## A table of calculated shear modulus and Poisson's ratio for crystals that contain arsenic

Calculations with LDA in VASP gave the shear modulus and Poisson's ratio for 14 crystals that contain arsenic, which are tabulated below.

| crystal | structure | shear modulus (GPa) | Poisson's ratio |
|---|---|---|---|
| In5SbAs2P2 | I-4m2 | 27.9 | 0.300 |
| Ga2In2SbAs3 | Amm2 | 31.3 | 0.281 |
| Al2In2SbAs3 | Pm | 31.4 | 0.284 |
| In3AsP2 | I-4m2 | 31.8 | 0.295 |
| Al3Sb2As | I-4m2 | 32.4 | 0.276 |
| AlTlAsP | Pmm2 | 32.5 | 0.293 |
| AlGaSbAs | P3m1 | 35.7 | 0.271 |
| Si3As4 | P-43m | 43.1 | 0.238 |
| Al2AsP | R3m | 43.9 | 0.273 |
| Ga3AsP2 | I-4m2 | 52.2 | 0.244 |
| AlBAs2 | R3m | 61.7 | 0.232 |
| TiAs | rock salt | 72.2 | 0.275 |
| RuAs2 | Pnnm | 118.8 | 0.226 |
| FeAs2 | Pnnm | 128.3 | 0.197 |

The calculations placed FeAs2 at the top of the range in shear modulus, with 128.3 GPa, and In5SbAs2P2 at the bottom, with 27.9 GPa. Crystals with a higher shear modulus mostly showed a lower Poisson's ratio. The comparison of TiAs with Si3As4 ran counter to this: a shear modulus of 72.2 GPa against 43.1 GPa came with a Poisson's ratio of 0.275 against 0.238, so the Poisson's ratio of TiAs was higher.

The calculations did not show that all of the crystals can be prepared. Some of them exist only on paper.